**Calculated substitution energy and distance to the site's neighbours of point defects in crystals that contain sulfur**

Using UPET 0.3.1 with PET-MAD-S 1.6, the substitution energy and distance to the site's neighbours were calculated for each of 10 point defects in crystals that contain sulfur, and the table records the results.

```
crystal,crystal structure,defect,substitution energy (eV),mean distance to neighbours (Å)
SnPbSeS,R3m,"In-doped, cell of 28 atoms",-0.180,2.7972
TiSn3Se2S6,Cm,"As-doped, cell of 24 atoms",2.044,2.6857
TiTeS,–,"Cl-doped, sheet, cell of 36 atoms",-1.609,2.6002
MoTeS,–,"Se-doped, sheet, cell of 36 atoms",0.190,2.5673
NiSbS,P2_13,"Cl-doped, cell of 24 atoms",0.389,2.5590
InCdSbS,R3m,"Cu-doped, cell of 28 atoms",1.129,2.4703
TiS2,–,"P-doped, sheet, cell of 36 atoms",2.335,2.3991
InAgS2,Fdd2,"Zn-doped, −1% biaxial strain in the (110) plane, cell of 32 atoms",-0.752,2.3769
ZnHgSeS,Pmm2,"Cu-doped, cell of 32 atoms",0.140,2.3677
CuCSN,R3m,"Br-doped, cell of 32 atoms",1.765,1.7856
```

Knowing the distance to the site's neighbours of a crystal in this set did not tell us much about its substitution energy.

The defects carried no charge. Their energies assumed that atoms were exchanged with the pure elements.